Calculated with PBE+D3(BJ) in VASP, the defect formation energy, maximum shift of a host atom and maximum gap near the Fermi level of 10 point defects in crystals that contain tungsten are collected in the table below.

\begin{tabular}{lrrrrr}
\hline
crystal & crystal structure & defect & defect formation energy (eV) & max. shift of a host atom (Å) & max. gap near the Fermi level (eV) \\
\hline
W2Se3S & P3m1 & S-on-W antisite (next to 6 Se), cell of 24 atoms & 4.549 & 0.199 & 0.225 \\
WSeS & P-6m2 & S vacancy, cell of 23 atoms & 3.733 & 0.044 & 0.234 \\
WMoSe4 & P-6m2 & Mo vacancy, cell of 23 atoms & 5.281 & 0.069 & 0.248 \\
WMoSe2S2 & P3m1 & Se-on-W antisite, cell of 24 atoms & 5.493 & 0.142 & 0.357 \\
W4Se7S & P3m1 & Se vacancy (site 3 of 7), cell of 35 atoms & 3.083 & 0.089 & 0.571 \\
W2SeS3 & P3m1 & O interstitial, cell of 25 atoms & 0.740 & 1.414 & 0.661 \\
W4TeSe7 & Pm & Te-on-Se antisite (site 7 of 7), cell of 24 atoms & 0.845 & 0.070 & 0.691 \\
WMoS4 & R3m & F interstitial, cell of 25 atoms & 0.110 & 0.218 & 0.778 \\
WMo3Se8 & P-6m2 & W-on-Mo antisite (site 1 of 2), cell of 36 atoms & 0.357 & 0.005 & 0.783 \\
W4Se3S5 & P3m1 & Se vacancy (site 3 of 3), cell of 35 atoms & 2.692 & 0.092 & 0.806 \\
\hline
\end{tabular}

Crystals with a larger maximum gap near the Fermi level mostly have a lower defect formation energy, though not in every case. One exception: the Se-on-W antisite in WMoSe2S2 has the larger maximum gap near the Fermi level (0.357 eV against 0.225 eV for the S-on-W antisite in W2Se3S), yet its defect formation energy (5.493 eV) is higher than that of the S-on-W antisite in W2Se3S (4.549 eV). Another departure from the trend involves the Se vacancy in W4Se3S5 and the O interstitial in W2SeS3. Although the maximum gap near the Fermi level of the Se vacancy in W4Se3S5 is larger (0.806 eV versus 0.661 eV), its defect formation energy of 2.692 eV is higher than the value of 0.740 eV for the O interstitial in W2SeS3. Of all entries, the Se vacancy in W4Se3S5 has the largest maximum gap near the Fermi level at 0.806 eV, while the S-on-W antisite in W2Se3S has the smallest at 0.225 eV. For these neutral defects, the energies assume exchange of atoms with the pure elements.